## Effective electron mass, effective hole mass and minimum direct gap of crystals of two elements

We report here the effective electron mass, effective hole mass and minimum direct gap of 10 crystals of two elements, as calculated at the LDA level in FLEUR MaX-R8.1. The crystal structures used in these calculations had previously been relaxed with r2SCAN.

| crystal | structure | electron mass (mₑ) | hole mass (mₑ) | minimum direct gap (eV) |
|---|---|---|---|---|
| ScN | P6_3/mmc | 0.34 | 0.3 | 1.0 |
| TiO2 | fluorite | 0.77 | 0.6 | 1.7 |
| BaO | rock salt | 0.50 | 1.0 | 1.9 |
| CdCl2 | rutile | 0.29 | 1.6 | 2.1 |
| PbCl2 | rutile | 0.59 | 1.2 | 3.0 |
| SrO | rock salt | 0.51 | 0.8 | 3.2 |
| RbI | CsCl type | 0.27 | 0.9 | 3.3 |
| PbCl2 | Pnma | 0.93 | 2.1 | 3.8 |
| ThO2 | fluorite | 1.58 | 1.2 | 4.4 |
| CaCl2 | rutile | 0.89 | 2.0 | 5.0 |

Values of the minimum direct gap range from 1.0 eV for ScN to 5.0 eV for CaCl2. A larger minimum direct gap is, on the whole, accompanied by a larger effective hole mass. RbI and CdCl2 depart from this pattern: with 3.3 eV against 2.1 eV, RbI has the larger minimum direct gap, yet its effective hole mass of 0.9 mₑ is smaller than the 1.6 mₑ found for CdCl2.